Calculated volume per atom and minimum direct gap of crystals that contain tin

The table below lists the volume per atom and minimum direct gap of 14 crystals that contain tin, which I calculated with r2SCAN in the unnamed plane-wave code. Unlike the other values, the mean atomic mass follows from the chemical formula and not from the calculations.

| crystal | mean atomic mass (u) | volume per atom (Å³) | minimum direct gap (eV) |
|---|---|---|---|
| NbSn2BiO6 (Amm2) | 64 | 16.6 | 2.8 |
| MgSnPb2Te4 (P2/m) | 133 | 32.1 | 0.6 |
| Ba3HfSn2O9 (P-3m1) | 65 | 14.2 | 3.6 |
| Sr2TiSnO6 (P4/mmm) | 44 | 12.7 | 2.8 |
| Sc2GeSnO7 (Cm) | 36 | 13.3 | 4.4 |
| Zr2Sn3O10 (Cmmm) | 47 | 12.4 | 3.1 |
| SnPb2Se3 (Immm) | 128 | 28.8 | 0.2 |
| Li2CdSnS4 (Pmn2_1) | 47 | 22.8 | 2.5 |
| GeSnO4 (C2/m) | 43 | 20.3 | 2.9 |
| CaSnO2 (P4mm) | 48 | 17.8 | 2.2 |
| SnPbO3 (cubic perovskite) | 75 | 13.5 | 3.3 |
| HfSnO4 (Cm) | 60 | 14.3 | 3.6 |
| ZrHf2SnS8 (I-42m) | 69 | 20.8 | 1.6 |
| MgAg2SnSe4 (I-42m) | 84 | 27.4 | 0.5 |

The minimum direct gap ranges from 0.2 eV for SnPb2Se3 up to 4.4 eV for Sc2GeSnO7. Where the minimum direct gap is larger, the volume per atom is mostly smaller. Compare HfSnO4 and Sr2TiSnO6. The minimum direct gap is 3.6 eV for HfSnO4 and 2.8 eV for Sr2TiSnO6, the volume per atom 14.3 Å³ and 12.7 Å³. Here the crystal with the larger minimum direct gap has the larger volume per atom, contrary to the trend. Of the crystals in the table, 9 contain oxygen. Their mean minimum direct gap is 3.2 eV, against 1.1 eV for the remaining ones.

These calculations do not tell me whether all of these crystals can be made, and some of them exist only on paper.